**The mean nearest-neighbour distance and lattice parameter c of crystals of space group Cmc2_1 that contain phosphorus**

Here we have 12 crystals of space group Cmc2_1 that contain phosphorus. For each one the table gives the mean nearest-neighbour distance and lattice parameter c. These are calculated values, from PBEsol runs in GPAW 26.7.0.

| crystal | mean nearest-neighbour distance (Å) | c (Å) |
|---|---|---|
| MoAsP | 2.355 | 5.12 |
| BaSrCuP2 | 2.613 | 7.41 |
| Al3As2P | 2.401 | 6.51 |
| GaB2P3 | 2.025 | 5.63 |
| MoP2 | 2.267 | 4.96 |
| Al3Sb2P | 2.472 | 6.86 |
| Al3PN2 | 1.986 | 5.34 |
| GaIn2P3 | 2.429 | 6.65 |
| Al2GaP3 | 2.367 | 6.36 |
| Si2P2S | 2.198 | 5.90 |
| AlGa2P3 | 2.367 | 6.36 |
| WP2 | 2.268 | 4.96 |

The lattice parameter c and the mean nearest-neighbour distance tend to rise together in this table. A crystal with a larger lattice parameter c will most often have a larger mean nearest-neighbour distance. A few may break the pattern. Here is a case that breaks the rule. GaB2P3 has a lattice parameter c of 5.63 Å, WP2 one of 4.96 Å. So the lattice parameter c is larger for GaB2P3. Its mean nearest-neighbour distance is 2.025 Å, though, and that is smaller than 2.268 Å for WP2.